### Screening of crystals that contain zinc: band gap, effective electron mass and effective hole mass

The table below lists the band gap, effective electron mass and effective hole mass of 6 crystals that contain zinc, calculated with r2SCAN-L in VASP. The calculations were performed on structures that had been relaxed with HSE06 beforehand. The column for mean atomic mass is derived from the chemical formulae rather than from the calculations.

\begin{tabular}{lrrrr}
\hline
crystal & mean atomic mass (u) & band gap (eV) & electron mass (mₑ) & hole mass (mₑ) \\
\hline
ZnInAsSe (R3m) & 83.52 & 0.42 & 0.050 & 0.113 \\
ZnGeP2 (P-4m2) & 49.99 & 0.37 & 0.180 & 0.187 \\
Zn3SiGe2P6 (C2) & 46.28 & 0.55 & 0.202 & 0.237 \\
Zn3Si2GeP6 (C2) & 42.57 & 0.77 & 0.226 & 0.277 \\
ZnSiP2 (P-4m2) & 38.85 & 0.98 & 0.402 & 0.307 \\
Zn2GaAgS4 (Ama2) & 54.57 & 0.61 & 0.170 & 0.513 \\
\hline
\end{tabular}

The order of the crystals by mean atomic mass is precisely the reverse of their order by effective electron mass.